**Calculated change in volume per atom, distance to the site's neighbours and maximum gap near the Fermi level for point defects in crystals that contain phosphorus**

The table gives change in volume per atom, distance to the site's neighbours and maximum gap near the Fermi level for 12 point defects in crystals that contain phosphorus, calculated with r2SCAN in the unnamed plane-wave code.

| crystal | crystal structure | defect | change in volume (%) | mean distance to neighbours (Å) | max. gap near the Fermi level (eV) |
|---|---|---|---|---|---|
| Al3B2AsP4 | R3m | O-doped, cell of 40 atoms | 0.69 | 2.264 | 0.639 |
| FePS | P2_1/c | 6.25% Si | 0.26 | 2.310 | 0.618 |
| Ga2AsP | P-4m2 | Si-doped, cell of 32 atoms | -0.23 | 2.372 | 1.419 |
| GaP | zinc blende | 12.5% Ge | 0.81 | 2.402 | 0.806 |
| AlGaInP3 | C2 | Ge-doped, cell of 36 atoms | 0.55 | 2.425 | 1.345 |
| Ga2InP3 | Cm | As-doped, −3.6% biaxial strain in the (11-20) plane, cell of 24 atoms | 0.55 | 2.470 | 1.117 |
| In4AsP3 | P-43m | Ge-doped, cell of 32 atoms | 0.71 | 2.595 | 0.595 |
| Zn3P2 | P4_2/nmc | Cd-doped, cell of 40 atoms | 1.39 | 2.597 | 0.653 |
| AlIn3P4 | P-42m | 6.25% Se, −2.4% biaxial strain in the (001) plane | 0.93 | 2.664 | 1.613 |
| Al2GaAs2P | Cm | 25% Te | 3.04 | 2.700 | 1.605 |
| InP | wurtzite | Pb-doped, cell of 36 atoms | 1.31 | 2.708 | 0.357 |
| Ga3Sb2P | Imm2 | 20% Te | 3.18 | 2.725 | 0.562 |

- Crystals with a larger distance to the site's neighbours mostly have a larger change in volume per atom as well.
- An exception is Si-doped Ga2AsP. Its distance to the site's neighbours, 2.372 Å, is larger than that of O-doped Al3B2AsP4, 2.264 Å, but its change in volume per atom, -0.23 %, is smaller than the 0.69 % of O-doped Al3B2AsP4.
- As-doped Ga2InP3 and GaP with 12.5% Ge are also an exception: As-doped Ga2InP3 has the larger distance to the site's neighbours (2.470 Å against 2.402 Å), yet its change in volume per atom is smaller (0.55 % against 0.81 %).
- Pb-doped InP and Ga3Sb2P with 20% Te have nearly the same distance to the site's neighbours, 2.708 Å and 2.725 Å, but clearly different changes in volume per atom, 1.31 % and 3.18 %.
- The largest distance to the site's neighbours is that of Ga3Sb2P with 20% Te, at 2.725 Å, and the smallest is that of O-doped Al3B2AsP4, at 2.264 Å.